The following values of minimum direct gaps were calculated for 9 crystals that contain tellurium with PBE, using GPAW 26.7.0. The crystal structures had been relaxed beforehand with PBEsol. The mean atomic mass in the table is taken from the chemical formula, not from the calculations.

| crystal | mean atomic mass (u) | minimum direct gap (eV) |
|---|---|---|
| GaBTeO2 (Cc) | 48 | 1.2 |
| Mg4TeSe3 (Cm) | 58 | 2.1 |
| ZnCdTeSe (Pmm2) | 96 | 0.6 |
| ZnCdTeSe (P3m1) | 96 | 0.8 |
| Sc2GeTe4 (I-4m2) | 96 | 0.2 |
| AlAgTe2 (I-42d) | 98 | 1.2 |
| RbYTe2 (P6_3/mmc) | 107 | 2.1 |
| MgPbTeSe (R3m) | 110 | 1.0 |
| Pb2TeSe (Pmc2_1) | 155 | 0.4 |

The minimum direct gap varies without clear dependence on the mean atomic mass in this table.